# Crystals of space group P4/mmm that contain platinum: formation energy and mean nearest-neighbour distance

This table holds calculated formation energy and mean nearest-neighbour distance for 18 crystals of space group P4/mmm that contain platinum. The calculations used PET-OMat-S and were run in UPET.

```
crystal   formation energy (eV/atom)  mean nearest-neighbour distance (Å)
Fe3Co4Pt                      -0.052                                2.450
Fe2Ni9Pt                      -0.078                                2.488
FeNi9Pt2                      -0.075                                2.519
Fe13Pt3                       -0.053                                2.521
MnNi6Pt                       -0.087                                2.523
Al4Ni3Pt                      -0.722                                2.526
MnFe3Pt2                      -0.106                                2.581
Ni3PtRu4                       0.145                                2.596
PtIrSi2                       -0.237                                2.636
CuPt                          -0.130                                2.666
AlCuPt2                       -0.698                                2.668
NbPtSi2                       -0.463                                2.681
Ga2PdPt                       -0.523                                2.706
ZnCdPt2                       -0.447                                2.723
MnFePt6                       -0.293                                2.756
MgPt2W                        -0.503                                2.791
Ti2AuPt                       -0.644                                2.798
Y2ZnPt                        -0.820                                3.046
```

The formation energy ranges from -0.820 eV/atom for Y2ZnPt to 0.145 eV/atom for Ni3PtRu4. In most cases, the crystal with the higher formation energy has the smaller mean nearest-neighbour distance. An exception: MnFePt6 has a higher formation energy than Al4Ni3Pt (-0.293 eV/atom against -0.722 eV/atom), yet its mean nearest-neighbour distance of 2.756 Å is larger than the 2.526 Å of Al4Ni3Pt. The 6 crystals that contain iron have a mean formation energy of -0.110 eV/atom. The others have a mean of -0.427 eV/atom.